# Calculated minimum direct gaps for crystals of space group Amm2 that contain nitrogen

For 6 crystals of space group Amm2 that contain nitrogen we calculated the minimum direct gaps with PBE+D3, using CP2K 2026.2, and the results are collected in the following table. The geometries were not relaxed in this step, but earlier with PBE+D3(BJ). The mean atomic mass simply follows from each formula and does not come from the calculations.

| crystal | mean atomic mass (u) | minimum direct gap (eV) |
|---|---|---|
| AlB2N3 | 15.1 | 2.60 |
| AlB5PN5 | 15.2 | 1.30 |
| AlBN2 | 16.5 | 2.87 |
| InB5N6 | 21.1 | 0.97 |
| AlB5N6 | 13.8 | 2.95 |
| GaB5PN5 | 18.7 | 1.30 |

The minimum direct gap spans from 0.97 eV for InB5N6 to 2.95 eV for AlB5N6. The minimum direct gap and the mean atomic mass mostly move in opposite directions here. AlBN2 and AlB2N3 go against this. Although AlBN2 has the larger minimum direct gap of the two, 2.87 eV against 2.60 eV, its mean atomic mass is higher, 16.5 u against 15.1 u.